For 10 crystals of space group P-6m2 that contain indium, the table gives the densities of states near the Fermi level. These are calculated values, obtained with PBE in VASP. We took the structures as relaxed with PBEsol and did not relax them again. Note that the mean atomic mass comes from the formula alone, not from the calculations.

\begin{tabular}{lrr}
\hline
crystal & DOS within 0.2 eV of the Fermi level (states/eV per atom) & mean atomic mass (u) \\
\hline
Be3In & 0.316 & 35.5 \\
InCo3NiCu3 & 1.000 & 67.6 \\
VIn2CS & 0.639 & 64.9 \\
ScTiInC & 0.618 & 54.9 \\
In2Ni3Pd & 0.848 & 85.4 \\
InPd4 & 1.203 & 108.1 \\
Y2InAs3 & 0.213 & 86.2 \\
InCu4 & 0.277 & 73.8 \\
ScNbInC & 0.381 & 66.2 \\
InAg4 & 0.248 & 109.3 \\
\hline
\end{tabular}

In this table there is no clear relation between the mean atomic mass and the density of states near the Fermi level. In this table, InPd4 has the highest density of states near the Fermi level, at 1.203 states/eV per atom, and Y2InAs3 the lowest, at 0.213 states/eV per atom. For In2Ni3Pd and Y2InAs3, the mean atomic mass hardly differs (85.4 u against 86.2 u), whereas the density of states near the Fermi level does (0.848 states/eV per atom against 0.213 states/eV per atom).